## Table of volumes per atom for crystals of space group P4/m

Calculations with PBE, carried out in VASP, gave the volumes per atom of 9 crystals of space group P4/m shown in the table. The mean atomic mass was not calculated but followed directly from the formula of each crystal.

```
crystal  mean atomic mass (u)  volume per atom (Å³)
BiS7                     54.2                  23.1
BeCdS4                   41.6                  20.0
WSi4B                    51.2                  14.4
Na3Cl2                   28.0                  24.9
Ti3Al2                   39.5                  16.4
Ti2Ga3                   61.0                  15.9
Sc4GeSe                  55.2                  34.7
Al2Cu                    39.2                  24.1
C                        12.0                   9.7
```

The volume per atom ranged from 9.7 Å³ for C to 34.7 Å³ for Sc4GeSe. In this set of crystals, the volume per atom varied without any apparent dependence on the mean atomic mass. A similar mean atomic mass did not imply a similar volume per atom: BiS7 (54.2 u) and Sc4GeSe (55.2 u) had values of volume per atom of 23.1 Å³ and 34.7 Å³, respectively.